# Crystals of space group C2/m that contain oxygen compared by band gap, volume per atom and formation energy

The following table collects calculated band gap, volume per atom and formation energy for 9 crystals of space group C2/m that contain oxygen. We obtain them with PBE in CP2K.

```
crystal     band gap (eV)  volume per atom (Å³)  formation energy (eV/atom)
Li3AlGa2O6          4.072                 8.986                       −2.20
Sr2TaInO6           3.729                13.889                       −2.72
Sr2ZrGeO6           3.654                12.960                       −2.75
SrCa3O4             3.511                15.036                       −2.86
Hf4TiO10            1.855                10.526                       −3.37
SnCO4               1.176                13.909                       −0.88
MgZn2Cd2O5          0.223                11.679                       −1.38
Co2PdPtO4           0.000                10.598                       −0.83
Ir3RuO8             0.000                10.804                       −0.89
```

Of all entries, SrCa3O4 has the largest volume per atom, at 15.036 Å³, and Li3AlGa2O6 the smallest volume per atom, at 8.986 Å³. The data give no clear link between the volume per atom and the formation energy. SnCO4 and Ir3RuO8 have nearly the same formation energy (−0.88 eV/atom and −0.89 eV/atom) but clearly different volumes per atom (13.909 Å³ and 10.804 Å³).

Some of these crystals exist only on paper, and calculations like these cannot show whether all of them can be made.